### Formation energy and volume per atom for a set of crystals that contain silicon

For 16 crystals that contain silicon, formation energy and volume per atom were computed with VASP at the PBEsol level and are collected below. Unlike the other columns, the mean atomic mass comes from the formula alone.

\begin{tabular}{lrrrr}
\hline
crystal & structure & formation energy (eV/atom) & volume per atom (Å³) & mean atomic mass (u) \\
\hline
SiGe2Sb4 & P2\_1/m & 0.31 & 31.898 & 94 \\
Si4Ge5Sn & R3m & 0.06 & 22.564 & 59 \\
SiGe7 & Cm & 0.00 & 22.347 & 67 \\
Si14GeSn & P-42m & 0.04 & 20.955 & 37 \\
TiSiO4 & P-6m2 & -2.96 & 20.569 & 23 \\
Zr2TiTa5Si4 & Cmm2 & -0.67 & 16.396 & 104 \\
Ir7Si2Ge2 & P3m1 & -0.14 & 14.971 & 141 \\
NiPdSi4 & R-3m & -0.35 & 14.486 & 46 \\
Ti7TaSi8 & Pmmm & -0.58 & 14.298 & 46 \\
Ti2V2Si3Ge & Fmm2 & -0.46 & 13.959 & 44 \\
Co2NiPdSi3Ge & Pm & -0.55 & 12.599 & 55 \\
La4ZrSi2O12 & R-3 & -3.34 & 11.647 & 47 \\
Li4Zr2SiGeO10 & P-4m2 & -2.68 & 11.204 & 26 \\
Fe4Si3Ge & R3 & -0.51 & 11.027 & 48 \\
La2MgSiO6 & P4/mmm & -3.18 & 10.913 & 43 \\
W2SiGeO8 & Cmm2 & -1.99 & 9.820 & 50 \\
\hline
\end{tabular}

The data show a tendency for formation energy to be higher where volume per atom is larger. Compared with Fe4Si3Ge, TiSiO4 has a larger volume per atom (20.569 Å³ versus 11.027 Å³) and yet a lower formation energy (-2.96 eV/atom versus -0.51 eV/atom). The trend is also broken by Zr2TiTa5Si4, whose volume per atom (16.396 Å³) is larger than that of Ti2V2Si3Ge (13.959 Å³) but whose formation energy (-0.67 eV/atom) is lower than the -0.46 eV/atom found for Ti2V2Si3Ge. We find the smallest volume per atom for W2SiGeO8, 9.820 Å³, and the largest for SiGe2Sb4, 31.898 Å³. For Li4Zr2SiGeO10 and Fe4Si3Ge, the volumes per atom almost coincide at 11.204 Å³ and 11.027 Å³, while the formation energies are -2.68 eV/atom and -0.51 eV/atom.